For 12 crystals of space group C2, the table gives the band gap on the k-point mesh and net spin moment per atom as we calculate them with r2SCAN, using VASP 6.6.1. We relax the crystal structures with PBE+U before these calculations. A gap below 0.1 eV counts as zero.

| crystal | gap on the k-point mesh (eV) | net moment per atom (μB) |
|---|---|---|
| Li4Mn3AlO8 | 0.0 | 0.25 |
| Sr4Ni9O17 | 0.0 | 0.47 |
| LiCo2P2O8 | 0.0 | 0.00 |
| Li5Fe5Co2O12 | 0.0 | 1.29 |
| Cr9Cu3O16 | 0.0 | 0.95 |
| Sr3CaMn4O12 | 0.2 | 0.60 |
| V4Ni3O6F6 | 0.4 | 0.10 |
| Sr8VGe2O14 | 0.8 | 0.04 |
| Co2PbF10 | 1.3 | 0.00 |
| BaGaCoF7 | 1.9 | 0.00 |
| RbFeSi3O8 | 2.8 | 0.00 |
| LiV2InO7 | 3.0 | 0.00 |

The band gap on the k-point mesh tends to fall as the net spin moment per atom rises: where the net spin moment per atom is larger, the band gap on the k-point mesh is mostly smaller. V4Ni3O6F6 and LiCo2P2O8 go against this tendency: V4Ni3O6F6 has the larger net spin moment per atom (0.10 μB against 0.00 μB), yet its band gap on the k-point mesh is larger, 0.4 eV against 0.0 eV. The tendency fails for Sr3CaMn4O12 and Li4Mn3AlO8 too. Here Sr3CaMn4O12 reaches the larger net spin moment per atom (0.60 μB against 0.25 μB), and yet the band gap on the k-point mesh of Sr3CaMn4O12 is larger than that of Li4Mn3AlO8, at 0.2 eV compared with 0.0 eV.